## Calculated values of densities of states near the Fermi level for crystals that contain indium

Calculations with LAK in VASP 6.6.1 supply the densities of states near the Fermi level of 9 crystals that contain indium, and the table collects the results. It should be kept in mind that the geometries come from a prior relaxation with PBEsol. Unlike the other columns, the mean atomic mass is not computed from the calculations. It is fixed by the formula alone.

```
crystal     structure  mean atomic mass (u)  DOS within 0.2 eV of the Fermi level (states/eV per atom)
Ti2InN       P6_3/mmc                  56.1                                                       0.52
GaInP2           Pmmn                  61.6                                                       0.46
Zr2InN       P6_3/mmc                  77.8                                                       0.38
InFeMo           I4mm                  88.9                                                       0.51
In2SbN            R3m                  91.4                                                       0.29
InBSb2           P3m1                  92.3                                                       0.20
InPd2Ge          C222                 100.1                                                       0.44
In3Pd2          P-3m1                 111.5                                                       0.25
InCu2AuSn2       I4mm                 112.7                                                       0.32
```

As a tendency, the crystals whose mean atomic mass is higher show a lower density of states near the Fermi level, even if a few do not fit. Compare InCu2AuSn2 with InBSb2: InCu2AuSn2 has the higher mean atomic mass, 112.7 u against 92.3 u, while its density of states near the Fermi level of 0.32 states/eV per atom is higher than the 0.20 states/eV per atom of InBSb2. Of all the crystals in the table, Ti2InN has the highest density of states near the Fermi level, at 0.52 states/eV per atom, whereas InBSb2 has the lowest density of states near the Fermi level, at 0.20 states/eV per atom.